Listed below are 8 point defects in crystals that contain oxygen together with their maximum atomic spin moment, gap between filled and empty levels and pair interaction energy. All values were calculated with PBEsol using the unnamed code.

```
crystal    crystal structure                                       defect  max. spin moment of an atom (μB)  gap between filled and empty levels (eV)  pair interaction energy, negative for attraction (eV)
BiVO4                 I4_1/a   close pair of Cl dopants, cell of 24 atoms                              1.02                                      0.11                                                 -0.276
LuVO4                 I4_1/a   close pair of Se dopants, cell of 24 atoms                              0.70                                      0.12                                                 -0.804
K2TaSbO6               Fm-3m    close pair of N dopants, cell of 40 atoms                              0.62                                      0.00                                                 -0.512
Al3GaO6                   Cm      far pair of N dopants, cell of 30 atoms                              0.57                                      0.88                                                  0.063
ScInCdO4                 R3m      far pair of N dopants, cell of 28 atoms                              0.56                                      0.00                                                 -0.364
Y2TaNbO8                  C2      far pair of N dopants, cell of 24 atoms                              0.54                                      0.19                                                 -0.109
ZrTiPb2O6               P4mm  middle pair of Cl dopants, cell of 30 atoms                              0.53                                      0.00                                                 -0.976
Si2N2O                Cmc2_1  middle pair of Nb dopants, cell of 40 atoms                              0.45                                      0.37                                                 -0.306
```

The pair interaction energy of Al3GaO6 (far pair of N dopants), 0.063 eV, is the highest value in the table. At the other end, -0.976 eV is obtained for ZrTiPb2O6 (middle pair of Cl dopants). In general, the gap between filled and empty levels is larger where the pair interaction energy is higher. ScInCdO4 (far pair of N dopants) and LuVO4 (close pair of Se dopants) go against this. Although the pair interaction energy of ScInCdO4 (far pair of N dopants) (-0.364 eV) is higher than that of LuVO4 (close pair of Se dopants) (-0.804 eV), a smaller gap between filled and empty levels is obtained for ScInCdO4 (far pair of N dopants): 0.00 eV against 0.12 eV.